## Calculated band gaps for crystals that contain nitrogen

This entry records band gaps of 7 crystals that contain nitrogen. The values were calculated with revPBE, using SIESTA. The crystal structures had been relaxed with PBEsol beforehand. The mean atomic mass came from the formula, not from the calculations.

```
crystal    structure  band gap (eV)  mean atomic mass (u)
Si2GeN4       spinel          3.197                  26.4
Si3Ge3N8        R-3m          2.708                  29.6
Sc2In2BN5        R3m          0.939                  40.0
Zr5TiN6         Pmmm          0.000                  49.0
ScGaN2        P4/mmm          0.000                  35.7
YScAl2N4        R-3m          0.563                  30.5
YSc4N5        I4/mmm          0.000                  33.9
```

Crystals that contain scandium, 4 in all, averaged 0.375 eV in band gap, against 1.968 eV for the remaining ones. A tendency showed between band gap and mean atomic mass: as one rose, the other mostly fell. Sc2In2BN5 and YSc4N5 did not fit the tendency. Sc2In2BN5 had the larger band gap, 0.939 eV against 0.000 eV, and still the higher mean atomic mass, 40.0 u against 33.9 u.

Band gaps calculated with revPBE are usually smaller than measured ones.